**Crystals of space group I-42d: band gap and lattice parameter a**

Listed here are 8 crystals of space group I-42d with their band gap and lattice parameter a. I obtained every value from r2SCAN-L calculations run in VASP 6.6.1.

```
crystal  band gap (eV)  a (Å)
GePbP2            0.20  6.800
GeSnP2            0.00  6.635
AlCuTe2           1.47  6.052
MgGeAs2           1.00  5.947
MgHgS2            1.50  5.785
MgGeP2            1.69  5.735
ZnGeAs2           0.35  5.696
CuPN2             1.99  4.477
```

The band gap is largest for CuPN2 and smallest for GeSnP2. As a rule, a larger band gap goes with a smaller lattice parameter a here, with some exceptions. AlCuTe2 and ZnGeAs2 go against this: AlCuTe2 has the larger band gap of the two (1.47 eV against 0.35 eV), yet its lattice parameter a is larger (6.052 Å against 5.696 Å). Mean band gap: 0.65 eV for the 5 crystals that contain germanium, 1.65 eV for the rest.